# Calculated volume per atom and maximum zone-centre phonon frequency without LO shift of crystals of space group P4/mmm

Each of the 9 crystals of space group P4/mmm in the table was calculated with PBEsol using VASP, and the columns give their volume per atom and maximum zone-centre phonon frequency without LO shift.

| crystal | volume per atom (Å³) | max. phonon at Γ, no LO shift (cm⁻¹) |
|---|---|---|
| In4BrCl3 | 26.678 | 163 |
| Cd7Ge | 20.863 | 125 |
| TlPd5Se | 16.416 | 212 |
| Zr2PC | 15.451 | 452 |
| In2CoNi | 14.778 | 197 |
| NbAl2Ru3 | 14.016 | 373 |
| Mg2SO | 13.756 | 483 |
| AlCu3 | 12.012 | 305 |
| SrLi2CdH6 | 9.501 | 1579 |

The largest volume per atom in the table belongs to In4BrCl3 (26.678 Å³), the smallest to SrLi2CdH6 (9.501 Å³). Crystals with a higher maximum zone-centre phonon frequency without LO shift tend to have a smaller volume per atom, although the trend is not without exceptions. The trend does not hold for Zr2PC and AlCu3. With 452 cm⁻¹, Zr2PC has the higher maximum zone-centre phonon frequency without LO shift (against 305 cm⁻¹ for AlCu3), but its volume per atom is larger: 15.451 Å³ against 12.012 Å³.